Calculated band gap, volume per atom and density of states near the Fermi level of crystals that contain bismuth

This table covers 11 crystals that contain bismuth. For each, it gives the band gap, volume per atom and density of states near the Fermi level. We calculated them with r2SCAN+rVV10 in VASP.

```
crystal      structure  band gap (eV)  volume per atom (Å³)  DOS within 0.2 eV of the Fermi level (states/eV per atom)
LaBi         rock salt            0.0                36.514                                                      0.093
CaZnGeBi2        P-6m2            0.0                30.154                                                      0.388
GeBi2Te2Se2       R-3m            0.0                28.223                                                      0.397
PdBi2           I4/mmm            0.0                24.713                                                      0.416
SnBiBr            P3m1            0.0                30.028                                                      0.422
AgBi2             R-3m            0.0                26.597                                                      0.451
CaLa2BiO6          R-3            0.0                15.921                                                      0.480
Sc3BBi           Pm-3m            0.0                20.374                                                      0.515
NiBi         NiAs type            0.0                19.054                                                      0.595
NbAlBi2Cl2        P2/m            0.0                25.230                                                      0.635
Ni2Bi2Se3S3         R3            0.0                21.873                                                      0.648
```

The volume per atom ranges from 15.921 Å³ for CaLa2BiO6 to 36.514 Å³ for LaBi. In most cases, a higher density of states near the Fermi level comes with a smaller volume per atom. NbAlBi2Cl2 and CaLa2BiO6 go against this trend. NbAlBi2Cl2 has the higher density of states near the Fermi level of the two, 0.635 states/eV per atom against 0.480 states/eV per atom. Yet its volume per atom is larger: 25.230 Å³ against 15.921 Å³. Some of these crystals exist only on paper. Calculations of this kind do not show which of them can be made.